# Summary of mean nearest-neighbour distance and lattice parameter b in crystals of space group P2_12_12

Below are 12 crystals of space group P2_12_12 with their mean nearest-neighbour distance and lattice parameter b, all computed at the PET-OMat-S level using UPET 0.3.1.

```
crystal,mean nearest-neighbour distance (Å),b (Å)
SiGeO4,1.821,4.6827
HfTiO4,1.967,5.1172
HfVO4,1.956,5.1293
ZrTiO4,1.969,5.1315
WMoC,2.111,5.2343
HfSnO4,2.051,5.2519
ZrHfO4,2.053,5.2672
HfNbO4,2.029,5.2924
FeSeS,2.263,5.6121
OsAsP,2.392,6.1176
ZrTiS4,2.393,6.2251
FeRuSb4,2.588,6.5889
```

On the whole, entries whose mean nearest-neighbour distance is larger also show a larger lattice parameter b. Despite a mean nearest-neighbour distance of 2.111 Å, larger than the 2.029 Å of HfNbO4, WMoC has a lattice parameter b of 5.2343 Å, which is smaller than the 5.2924 Å of HfNbO4. In this set, the mean nearest-neighbour distance is largest for FeRuSb4 (2.588 Å) and smallest for SiGeO4 (1.821 Å).